Crystals of space group P-3m1 that contain oxygen: formation energy and mean nearest-neighbour distance

Using VASP 6.6.1 with r2SCAN, the formation energy and mean nearest-neighbour distance of 9 crystals of space group P-3m1 that contain oxygen were calculated, and they are listed in the following table.

```
crystal     formation energy (eV/atom)  mean nearest-neighbour distance (Å)
AlGaAg2O4                        -1.83                                1.995
W2MoO9                           -2.19                                1.899
Ba2MnCoO6                        -2.33                                2.076
CsVMo2O8                         -2.36                                1.906
MgHfIn2O6                        -2.49                                2.089
Ba2MgO3                          -2.57                                2.520
BaSr2O3                          -2.93                                2.628
Ba2Ti3PbO9                       -3.15                                2.152
Ce2ZrO6                          -3.74                                2.255
```

As a tendency, the mean nearest-neighbour distance decreases as the formation energy increases, so crystals with a higher formation energy mostly show a smaller mean nearest-neighbour distance. Ba2MgO3 and Ba2Ti3PbO9 break the pattern. The formation energy is -2.57 eV/atom for Ba2MgO3 and -3.15 eV/atom for Ba2Ti3PbO9, yet the mean nearest-neighbour distance of Ba2MgO3, 2.520 Å, is larger than the 2.152 Å of Ba2Ti3PbO9. The highest formation energy belongs to AlGaAg2O4, at -1.83 eV/atom, while Ce2ZrO6 has the lowest, at -3.74 eV/atom.